For 20 crystals of space group P-4m2, lattice parameter a and basal-plane phonon-limited electron mobility at 300 K were computed at the r2SCAN level using VASP 6.6.1 and are summarized in the table. For the mobility, the bands were fitted to HSE06 in VASP, and the electron–phonon couplings come from a GGA in Quantum ESPRESSO.

| crystal | a (Å) | basal-plane phonon-limited electron mobility at 300 K (cm²/(V s)) |
|---|---|---|
| SiGe3 | 3.97 | 15114.49 |
| AlGa2InAs4 | 4.08 | 6121.46 |
| GaInP2 | 4.00 | 2483.63 |
| Ga3BP2N2 | 3.36 | 1127.03 |
| AlAgTe2 | 4.32 | 1063.39 |
| Si7Sn | 3.94 | 1027.40 |
| MgGeP2 | 3.85 | 982.47 |
| Cd2TeSe | 4.50 | 956.97 |
| Si7Ge | 3.86 | 850.70 |
| Al2CS | 3.44 | 817.56 |
| InBN2 | 2.93 | 715.08 |
| Be2TeSe | 3.84 | 639.63 |
| AlAgSe2 | 3.94 | 618.85 |
| Be2SeS | 3.55 | 525.66 |
| MgZnSe2 | 4.09 | 441.66 |
| MgCdSe2 | 4.28 | 384.69 |
| AlAgS2 | 3.73 | 342.15 |
| Mg2TeSe | 4.39 | 279.29 |
| MgCdS2 | 4.09 | 250.57 |
| Ca2SeS | 4.55 | 68.34 |

The highest basal-plane phonon-limited electron mobility at 300 K is found for SiGe3, the lowest basal-plane phonon-limited electron mobility at 300 K for Ca2SeS. Lattice parameter a varies independently of basal-plane phonon-limited electron mobility at 300 K across the listed crystals, as far as the table shows. The homologous series AlAgS2 342.15 cm²/(V s), AlAgSe2 618.85 cm²/(V s), AlAgTe2 1063.39 cm²/(V s) shows a monotonic increase of basal-plane phonon-limited electron mobility at 300 K.